Silicon-doped crystals, calculated distance to the site's neighbours, change in volume per atom and substitution energy

Entries: 18 silicon-doped crystals. For each, distance to the site's neighbours, change in volume per atom and substitution energy as calculated with PET-OMat-S (UPET 0.3.1).

```
crystal,crystal structure,defect,mean distance to neighbours (Å),change in volume (%),substitution energy (eV)
Mg6GaSb,Pmm2,"Si-doped, cell of 32 atoms",3.09,-1.61,0.48
ZnCu2GeS4,I-4,"Si-doped, cell of 32 atoms",2.17,-0.91,-0.76
Mg2GeO4,spinel,"Si-doped, cell of 56 atoms",1.69,-0.87,-2.92
Ge9Sn,R3m,"Si-doped, cell of 30 atoms",2.47,-0.67,0.12
ZnAl2,P-3m1,"Si-doped, cell of 24 atoms",2.83,-0.66,0.33
ScAl2GaN4,P3m1,"Si-doped, cell of 32 atoms",1.83,-0.57,1.04
Ge,R-3,"Si-doped, cell of 32 atoms",2.48,-0.57,0.29
Al2CoCu,P4/mmm,"Si-doped, cell of 32 atoms",2.67,-0.47,0.48
ZnAl,R-3m,"Si-doped, cell of 32 atoms",2.81,-0.43,0.64
GaInSe3,R32,"Si-doped, cell of 30 atoms",2.55,-0.40,0.74
AlSb,wurtzite,"Si-doped, cell of 36 atoms",2.65,-0.37,1.11
AlIr,P3m1,"Si-doped, −3% biaxial strain in the (0001) plane, cell of 32 atoms",2.65,-0.32,0.50
Fe,bcc,"Si-doped, cell of 32 atoms",2.46,-0.08,-1.25
AlInS3,R-3,"Si-doped, cell of 30 atoms",2.37,-0.07,2.01
LiP5,Pna2_1,"Si-doped, cell of 24 atoms",2.30,0.04,1.25
MgSe,rock salt,"Si-doped, cell of 54 atoms",2.75,0.52,4.66
BaZrP2O8,P-3m1,"Si-doped, cell of 36 atoms",1.63,0.93,0.67
RbKAl2F8,Cmmm,"Si-doped, cell of 24 atoms",1.77,1.29,5.08
```

In most rows a larger change in volume per atom goes with a higher substitution energy. Si-doped Fe vs Si-doped ScAl2GaN4: the change in volume per atom of Si-doped Fe is larger (-0.08 % vs -0.57 %), its substitution energy lower (-1.25 eV vs 1.04 eV). Contrary to the trend. Of all entries, Si-doped RbKAl2F8 has the largest change in volume per atom and Si-doped Mg6GaSb the smallest (1.29 % and -1.61 %). All defects are neutral, and defect energies are given for exchange of atoms with the pure elements.